### Calculated mean nearest-neighbour distance, minimum direct gap and formation energy of crystals that contain antimony

Listed here are 13 crystals that contain antimony with their mean nearest-neighbour distance, minimum direct gap and formation energy, calculated at the LAK level using VASP 6.6.1. The mean atomic mass in the table is not a result of the calculations but follows from the chemical formula.

```
crystal     structure  mean nearest-neighbour distance (Å)  minimum direct gap (eV)  formation energy (eV/atom)  mean atomic mass (u)
B3SbO6             C2                               1.4344                     5.02                       -2.35                 25.02
Li3SbS4         I-43m                               2.5288                     2.71                       -0.89                 33.85
Mg2Sb2O7         C2/m                               1.9169                     3.31                       -2.12                 36.74
NaSbO3            R-3                               2.0522                     3.88                       -1.93                 38.55
Na3SbS4         I-43m                               2.5771                     2.73                       -0.99                 39.87
BaSrScSbO6         R3                               2.1631                     4.54                       -3.03                 48.77
SbO2             C2/c                               2.0016                     2.95                       -1.67                 51.25
AgSbO3            R-3                               2.0815                     0.88                       -1.34                 55.53
Al3Sb2As         P3m1                               2.5961                     0.93                       -0.31                 66.56
Ba2BiSbO6        C2/m                               2.1916                     3.57                       -2.34                 70.14
Ga4Sb3P         P-43m                               2.5598                     0.44                       -0.30                 84.39
CsZnSb          P-6m2                               3.1496                     0.76                       -0.53                106.68
Cs2AgSbI6       Fm-3m                               3.3043                     1.71                       -1.12                125.69
```

The minimum direct gap ranges from 0.44 eV for Ga4Sb3P to 5.02 eV for B3SbO6. Where one crystal has a larger minimum direct gap than another, its formation energy is in most cases lower. Compared with AgSbO3, Li3SbS4 has a larger minimum direct gap, 2.71 eV against 0.88 eV. Its formation energy, however, is higher: -0.89 eV/atom for Li3SbS4 and -1.34 eV/atom for AgSbO3.